**Table of maximum shift of a host atom, maximum gap near the Fermi level and outward shift of the neighbours for point defects in crystals that contain molybdenum**

The table lists the maximum shift of a host atom, maximum gap near the Fermi level and outward shift of the neighbours of 17 point defects in crystals that contain molybdenum, as calculated with PBE+D3(BJ) in VASP.

```
crystal     crystal structure                                                                                       defect  max. shift of a host atom (Å)  max. gap near the Fermi level (eV)  mean outward shift of neighbours (Å)
WMoSe2S2                P-6m2                        S vacancy, −1.5% biaxial strain in the (0001) plane, cell of 23 atoms                          0.050                                0.43                                   0.0
Mo2TeSe2S              P2_1/m                                                                  S vacancy, cell of 23 atoms                          0.098                                0.20                                   0.0
W3MoSe2S6                  Cm                                             S-on-Se antisite (next to 3 W), cell of 36 atoms                          0.037                                0.83                                   0.0
W3MoSe8                  Pmm2                                             Mo-on-W antisite (site 1 of 3), cell of 24 atoms                          0.007                                0.80                                   0.0
W3MoS8                   Pmm2                                             Mo-on-W antisite (site 1 of 3), cell of 24 atoms                          0.005                                0.82                                   0.0
WMo3Se2S6                P3m1                                                    S vacancy (site 5 of 6), cell of 35 atoms                          0.074                                0.34                                   0.0
WMoSe4                  P-3m1                                                           W-on-Mo antisite, cell of 36 atoms                          0.005                                0.81                                   0.0
W4MoSe5S5                  Cm                                             Se-on-S antisite (site 4 of 5), cell of 30 atoms                          0.049                                0.85                                   0.0
WMoTeS3                  P3m1                                                    S vacancy (site 5 of 6), cell of 35 atoms                          0.084                                0.25                                   0.0
WMo3S8                   Pmm2                                             S-on-Mo antisite (site 3 of 3), cell of 24 atoms                          0.056                                0.31                                   0.0
W2Mo2Se3S5                 Pm                                    S-on-Mo antisite (next to 5 S and 1 Se), cell of 24 atoms                          0.087                                0.34                                   0.0
Mo4SeS7                    Cm                                             Se-on-S antisite (site 2 of 7), cell of 24 atoms                          0.038                                0.70                                   0.0
W3MoSe4S4                Pmm2                                             Se-on-S antisite (site 1 of 2), cell of 24 atoms                          0.027                                0.79                                   0.0
Mo4TeSe7                 P3m1                                            Te-on-Se antisite (site 1 of 7), cell of 36 atoms                          0.075                                0.40                                   0.1
Mo4Te3S5                   Cm                                             Te-on-S antisite (site 5 of 5), cell of 24 atoms                          0.156                                0.57                                   0.1
MoSeS                   P-6m2  Se-on-Mo antisite (next to 6 S), +0.8% biaxial strain in the (0001) plane, cell of 24 atoms                          0.129                                0.34                                   0.1
MoTeSe                  P-6m2                                           Se-on-Mo antisite (next to 6 Se), cell of 24 atoms                          0.166                                0.26                                   0.1
```

The maximum gap near the Fermi level is largest for the Se-on-S antisite in W4MoSe5S5, at 0.85 eV, and smallest for the S vacancy in Mo2TeSe2S, at 0.20 eV. On the whole, a larger maximum shift of a host atom goes together with a smaller maximum gap near the Fermi level in this table. An exception is found in the Te-on-S antisite in Mo4Te3S5 and the S-on-Mo antisite in WMo3S8: although the maximum shift of a host atom of the Te-on-S antisite in Mo4Te3S5 is larger (0.156 Å against 0.056 Å), its maximum gap near the Fermi level is larger than that of the S-on-Mo antisite in WMo3S8 (0.57 eV against 0.31 eV). Similarly, the Se-on-S antisite in W4MoSe5S5 and the Mo-on-W antisite in W3MoSe8 do not conform. The maximum shift of a host atom of the Se-on-S antisite in W4MoSe5S5, 0.049 Å, is larger than the 0.007 Å of the Mo-on-W antisite in W3MoSe8. Even so, the maximum gap near the Fermi level of the Se-on-S antisite in W4MoSe5S5 (0.85 eV) is larger than that of the Mo-on-W antisite in W3MoSe8 (0.80 eV). Averaged over the 5 crystals that contain tellurium, the maximum gap near the Fermi level is 0.34 eV. For the remaining crystals the mean is 0.61 eV.